The table lists the distance to the site's neighbours and change in volume per atom of 11 point defects in crystals that contain iron, calculated with EAM in LAMMPS.

```
crystal    crystal structure                                           defect  mean distance to neighbours (Å)  change in volume (%)
FeCo6Pt7              P4/mmm                                         14.3% Pb                             3.00                  6.45
FeNi                    P4mm                                           25% Al                             2.69                  5.22
Fe3Co4Ni5               Pmm2                                           25% Au                             2.59                  4.09
Fe3Ni4                   R3m                                         16.7% Mo                             2.61                  3.70
FeCoNiPd                Pmmm                                           25% Ag                             2.66                  2.90
Fe2Ni9Pt                Cmmm                                         5.56% Al                             2.55                  1.65
Fe2NiPt               P4/mmm                                           25% Co                             2.55                  0.31
Fe5Co2                  Fmmm  25% Pt, +1.2% biaxial strain in the (001) plane                             2.50                  0.16
Fe2NiPd               P4/mmm                                         12.5% Co                             2.60                  0.05
Fe5Co2Ni3               P2/m                                           10% Pt                             2.53                 -0.15
Fe3CoNiPd               Amm2                                           25% Pt                             2.57                 -1.10
```

The change in volume per atom ranges from -1.10 % for Fe3CoNiPd with 25% Pt to 6.45 % for FeCo6Pt7 with 14.3% Pb. Crystals with a larger distance to the site's neighbours mostly have a larger change in volume per atom as well. Compare Fe2NiPd with 12.5% Co with Fe2Ni9Pt with 5.56% Al: the distance to the site's neighbours is 2.60 Å against 2.55 Å, while the change in volume per atom is 0.05 % against 1.65 %, so Fe2NiPd with 12.5% Co has the smaller change in volume per atom despite the larger distance to the site's neighbours. The comparison of Fe3CoNiPd with 25% Pt with Fe5Co2 with 25% Pt gives one more exception. Although Fe3CoNiPd with 25% Pt has the larger distance to the site's neighbours (2.57 Å against 2.50 Å), its change in volume per atom is smaller than that of Fe5Co2 with 25% Pt (-1.10 % against 0.16 %). For Fe3Co4Ni5 with 25% Au, the distance to the site's neighbours is 2.59 Å and the change in volume per atom 4.09 %. For Fe2NiPd with 12.5% Co, these are 2.60 Å and 0.05 %, close in the first but not in the second.